Calculated values of density of states near the Fermi level and substitution energy for 10 point defects in crystals that contain silicon follow. Method: r2SCAN. Program: GPAW 26.7.0.

```
crystal      crystal structure                      defect  DOS within 0.4 eV of the Fermi level (states/eV per atom)  substitution energy (eV)
Si4GeC3                  P-43m   P-doped, cell of 32 atoms                                                        0.0                    -2.580
NbSiC2                    P3m1   N-doped, cell of 36 atoms                                                        0.2                    -1.194
SiGe3Sn2                  P3m1  Ga-doped, cell of 24 atoms                                                        0.1                    -0.141
TaSiC2                    P3m1   V-doped, cell of 36 atoms                                                        0.4                    -0.085
PdSi                     P2_13  Ge-doped, cell of 32 atoms                                                        0.3                    -0.016
SrAuSi3                   I4mm  Ge-doped, cell of 25 atoms                                                        0.2                     0.051
NbSi2                   P6_422  Mo-doped, cell of 27 atoms                                                        0.3                     0.391
Si7Ge                       R3  Bi-doped, cell of 32 atoms                                                        0.2                     1.200
Mo3Si                    Fm-3m  In-doped, cell of 32 atoms                                                        0.7                     1.916
Ti3Co3SiGe2                P-6  Pb-doped, cell of 27 atoms                                                        0.6                     2.168
```

Substitution energy and density of states near the Fermi level tend to rise together: a higher substitution energy mostly means a higher density of states near the Fermi level. Against this, Bi-doped Si7Ge has a higher substitution energy than V-doped TaSiC2 (1.200 eV against -0.085 eV) but a lower density of states near the Fermi level (0.2 states/eV per atom against 0.4 states/eV per atom). The highest substitution energy belongs to Pb-doped Ti3Co3SiGe2 (2.168 eV), the lowest substitution energy to P-doped Si4GeC3 (-2.580 eV).

Only neutral defects are considered, and atoms are exchanged with the pure elements in computing their energies.